# Point defects in crystals that contain indium: maximum atomic spin moment and maximum gap near the Fermi level

For 8 point defects in crystals that contain indium we calculated the maximum atomic spin moment and maximum gap near the Fermi level with RPBE, using SIESTA, and collected the results in the table below. Before these calculations, all structures had been relaxed with PBE.

```json
[
  {"crystal": "AlGa2InO6", "crystal structure": "R3", "defect": "Hg-doped, cell of 40 atoms", "max. spin moment of an atom (μB)": 0.13, "max. gap near the Fermi level (eV)": 1.945},
  {"crystal": "AlInO3", "crystal structure": "R3m", "defect": "In interstitial, cell of 36 atoms", "max. spin moment of an atom (μB)": 0.19, "max. gap near the Fermi level (eV)": 1.445},
  {"crystal": "LuGaIn2O6", "crystal structure": "R3", "defect": "Ga vacancy, cell of 39 atoms", "max. spin moment of an atom (μB)": 0.38, "max. gap near the Fermi level (eV)": 1.869},
  {"crystal": "Al2InN3", "crystal structure": "Cmc2_1", "defect": "16.7% C", "max. spin moment of an atom (μB)": 0.53, "max. gap near the Fermi level (eV)": 1.665},
  {"crystal": "Ga3InN4", "crystal structure": "Pm", "defect": "Ga vacancy (site 3 of 3), cell of 31 atoms", "max. spin moment of an atom (μB)": 0.57, "max. gap near the Fermi level (eV)": 0.798},
  {"crystal": "Ga4InN5", "crystal structure": "R3m", "defect": "Ga vacancy (site 4 of 4), cell of 29 atoms", "max. spin moment of an atom (μB)": 0.62, "max. gap near the Fermi level (eV)": 0.207},
  {"crystal": "InAlN2", "crystal structure": "Pmn2_1", "defect": "In vacancy, cell of 31 atoms", "max. spin moment of an atom (μB)": 0.66, "max. gap near the Fermi level (eV)": 0.706},
  {"crystal": "Ga5InAsP5", "crystal structure": "P3m1", "defect": "5% Ti", "max. spin moment of an atom (μB)": 0.83, "max. gap near the Fermi level (eV)": 0.323}
]
```

Across the table, a larger maximum gap near the Fermi level tends to go with a smaller maximum atomic spin moment. The Ga vacancy in LuGaIn2O6 and the In interstitial in AlInO3 are an example where the tendency fails: the maximum gap near the Fermi level of the Ga vacancy in LuGaIn2O6 is larger (1.869 eV against 1.445 eV), and still its maximum atomic spin moment, 0.38 μB, is larger than the 0.19 μB found for the In interstitial in AlInO3.